## Table: change in volume per atom and distance to the site's neighbours for tin-doped crystals that contain arsenic

Runs with PBEsol in GPAW give the change in volume per atom and distance to the site's neighbours of 8 tin-doped crystals that contain arsenic shown below.

<table>
<tr><th>crystal</th><th>crystal structure</th><th>defect</th><th>change in volume (%)</th><th>mean distance to neighbours (Å)</th></tr>
<tr><td>Ga3Sb2As</td><td>Pm</td><td>Sn-doped, cell of 24 atoms</td><td>2.824</td><td>2.7898</td></tr>
<tr><td>Al4Ga4SbAs7</td><td>Pm</td><td>Sn-doped, cell of 32 atoms</td><td>2.001</td><td>2.6419</td></tr>
<tr><td>AlGaIn2As4</td><td>I-4</td><td>Sn-doped, cell of 32 atoms</td><td>2.385</td><td>2.6343</td></tr>
<tr><td>AlGaInAs3</td><td>P3m1</td><td>Sn-doped, cell of 24 atoms</td><td>1.206</td><td>2.6253</td></tr>
<tr><td>Ga4Sb3As</td><td>I-42m</td><td>Sn-doped, cell of 32 atoms</td><td>1.278</td><td>2.5983</td></tr>
<tr><td>Ga5Sb2As3</td><td>R3m</td><td>Sn-doped, cell of 30 atoms</td><td>1.252</td><td>2.5979</td></tr>
<tr><td>Al4B2Sb3As3</td><td>P3m1</td><td>Sn-doped, cell of 36 atoms</td><td>-0.399</td><td>2.5704</td></tr>
<tr><td>GaAs</td><td>I-4m2</td><td>Sn-doped, −3% biaxial strain in the (001) plane, cell of 32 atoms</td><td>1.020</td><td>2.5340</td></tr>
</table>

As a rule, where the distance to the site's neighbours is larger, the change in volume per atom is larger too. Exceptions exist, among them Sn-doped Al4Ga4SbAs7 and Sn-doped AlGaIn2As4. The distance to the site's neighbours of Sn-doped Al4Ga4SbAs7 is larger (2.6419 Å versus 2.6343 Å), while its change in volume per atom is smaller (2.001 % versus 2.385 %). Of all entries, Sn-doped Ga3Sb2As has the largest distance to the site's neighbours, 2.7898 Å, and Sn-doped GaAs the smallest, 2.5340 Å.